# Point defects in crystals that contain aluminium: calculated defect formation energy and outward shift of the neighbours

The following values of defect formation energy and outward shift of the neighbours were obtained from PBEsol calculations in VASP for 18 point defects in crystals that contain aluminium.

<table>
<tr><th>crystal</th><th>crystal structure</th><th>defect</th><th>defect formation energy (eV)</th><th>mean outward shift of neighbours (Å)</th></tr>
<tr><td>TiTaAl6</td><td>Cmmm</td><td>Ta vacancy, cell of 31 atoms</td><td>2.20</td><td>−0.01</td></tr>
<tr><td>Al2SbAs</td><td>R3m</td><td>Al-on-Sb antisite, cell of 28 atoms</td><td>2.38</td><td>−0.09</td></tr>
<tr><td>AlBSb2</td><td>R3m</td><td>Al-on-B antisite, cell of 28 atoms</td><td>−1.65</td><td>0.29</td></tr>
<tr><td>TiAlWC</td><td>P-6m2</td><td>W-on-Ti antisite, cell of 32 atoms</td><td>1.39</td><td>0.01</td></tr>
<tr><td>AlGaIn2As4</td><td>Pmm2</td><td>Al-on-Ga antisite, cell of 32 atoms</td><td>−0.26</td><td>0.00</td></tr>
<tr><td>Al3Cu2</td><td>Immm</td><td>Al vacancy (next to 7 Al and 5 Cu), cell of 34 atoms</td><td>0.58</td><td>−0.06</td></tr>
<tr><td>AlGaSbAs</td><td>R3m</td><td>Al-on-Ga antisite, cell of 28 atoms</td><td>−0.17</td><td>0.00</td></tr>
<tr><td>Al3In4As2P5</td><td>R3m</td><td>P-on-As antisite (next to 1 Al and 3 In), cell of 42 atoms</td><td>−0.21</td><td>−0.06</td></tr>
<tr><td>ZnAl2S4</td><td>spinel</td><td>Zn vacancy, cell of 27 atoms</td><td>3.78</td><td>0.00</td></tr>
<tr><td>Al2GaN3</td><td>Cm</td><td>Al vacancy (site 4 of 4), cell of 35 atoms</td><td>9.50</td><td>0.20</td></tr>
<tr><td>Al2Pt</td><td>antifluorite</td><td>Al vacancy, cell of 23 atoms</td><td>1.29</td><td>0.06</td></tr>
<tr><td>CaAl2</td><td>cubic Laves</td><td>Ca-on-Al antisite, cell of 24 atoms</td><td>2.47</td><td>0.12</td></tr>
<tr><td>Sc3AlN4</td><td>P4/mmm</td><td>N vacancy (next to 6 Sc), cell of 31 atoms</td><td>3.99</td><td>0.05</td></tr>
<tr><td>Al3GaSb2As2</td><td>Amm2</td><td>Sb-on-Al antisite (site 2 of 2), cell of 32 atoms</td><td>1.97</td><td>0.24</td></tr>
<tr><td>Al2In2AsP3</td><td>Pm</td><td>P-on-As antisite, cell of 32 atoms</td><td>−0.24</td><td>−0.06</td></tr>
<tr><td>Al2RhIr</td><td>P4/mmm</td><td>Ir vacancy, cell of 31 atoms</td><td>1.63</td><td>−0.12</td></tr>
<tr><td>AlInO3</td><td>P6_3/mmc</td><td>O vacancy (3-fold site), cell of 29 atoms</td><td>6.29</td><td>0.01</td></tr>
<tr><td>AlCuMo2O8</td><td>P2</td><td>Al-on-Mo antisite (4-fold site), cell of 24 atoms</td><td>1.13</td><td>0.02</td></tr>
</table>

The largest outward shift of the neighbours in the table belongs to the Al-on-B antisite in AlBSb2, at 0.29 Å, and the smallest to the Ir vacancy in Al2RhIr, at −0.12 Å. No clear connection between the defect formation energy and the outward shift of the neighbours can be seen among these crystals. The defects are neutral, and their energies refer to atoms exchanged with the pure elements.